For 15 point defects in crystals that contain cadmium I calculated the defect formation energy and gap between filled and empty levels with PBEsol, running the calculations in GPAW 26.7.0. The results are in the table that follows.

```
crystal      crystal structure                                                                     defect  defect formation energy (eV)  gap between filled and empty levels (eV)
Rb2CdCl4                I4/mmm                                               Cd vacancy, cell of 34 atoms                           5.3                                       0.0
CdHgTeS                    R3m                                               Hg vacancy, cell of 27 atoms                           1.9                                       0.0
Cd2HgS3                  I-4m2  S-on-Hg antisite, +1% biaxial strain in the (001) plane, cell of 30 atoms                           2.3                                       0.6
MgZnCd2O4                 P3m1                        O vacancy (next to 1 Cd and 3 Mg), cell of 31 atoms                           4.4                                       0.8
ZnCd6S7                     Cm                                  S vacancy (site 6 of 7), cell of 27 atoms                           2.8                                       1.7
Al2CdSe4                   I-4                                 Al vacancy (site 1 of 2), cell of 34 atoms                           4.1                                       0.3
CdHgSeS                    R3m                                        Hg-on-Cd antisite, cell of 28 atoms                           0.7                                       0.0
Cd2SeS                     R3m                        Cd vacancy (next to 3 S and 1 Se), cell of 27 atoms                           3.7                                       0.0
Cd5HgS6                     Cm                                 Cd vacancy (site 3 of 5), cell of 23 atoms                           3.8                                       0.0
Zn2CdO3                     Cm                          Cd-on-Zn antisite (site 2 of 4), cell of 36 atoms                           1.0                                       0.1
CdPbSeS                    R3m                                         S-on-Pb antisite, cell of 28 atoms                           2.0                                       0.6
CdPb3Te2Se2               R-3m                         Se-on-Pb antisite (next to 6 Se), cell of 32 atoms                           2.1                                       0.3
Cd4Te2SeS                  R3m                                         Te-on-S antisite, cell of 32 atoms                           0.3                                       0.1
Cd3HgSeS3                 P3m1                                          Cd interstitial, cell of 33 atoms                           0.9                                       0.0
ZnCd2TeSe2                  Cm                       Se vacancy (next to 2 Cd and 2 Zn), cell of 35 atoms                           2.7                                       1.0
```

The highest defect formation energy in the table belongs to the Cd vacancy in Rb2CdCl4, at 5.3 eV, and the lowest to the Te-on-S antisite in Cd4Te2SeS, at 0.3 eV. In this table I see no clear relation between the gap between filled and empty levels and the defect formation energy. The defect energies assume that atoms are exchanged with the pure elements, and the defects carry no charge.